For 9 crystals of four elements, the bulk modulus, mean nearest-neighbour distance and density given here were calculated with PET-OMat-S, using UPET.

| crystal | structure | bulk modulus (GPa) | mean nearest-neighbour distance (Å) | density (g/cm³) |
|---|---|---|---|---|
| LaHfTaO6 | P312 | 135.17 | 2.069 | 7.5 |
| RuMoTe2Se2 | P2/m | 94.15 | 2.565 | 7.8 |
| BaPd2AsP | P4mm | 58.83 | 2.671 | 6.9 |
| LaIr3SiGe | P6_3/mmc | 183.85 | 2.629 | 12.9 |
| CdHgTeS | P3m1 | 39.19 | 2.654 | 6.2 |
| VPdSiGe | Pm | 136.95 | 2.492 | 7.1 |
| Al2In3SbAs4 | R3m | 49.96 | 2.600 | 4.8 |
| Sc2HfNbAg4 | Pmm2 | 95.66 | 2.914 | 8.5 |
| HgGeB2C | Pmn2_1 | 83.84 | 1.953 | 6.8 |

As a rule, though with some exceptions, the crystals with the higher densities also have the higher bulk moduli. Not every pair follows the pattern. For RuMoTe2Se2 and VPdSiGe, the densities are 7.8 g/cm³ and 7.1 g/cm³, so RuMoTe2Se2 has the higher density, yet the bulk moduli are 94.15 GPa and 136.95 GPa, and the bulk modulus of RuMoTe2Se2 is the lower one.

Some of the crystals here exist only on paper, and calculations of this kind cannot show whether all of them can be made.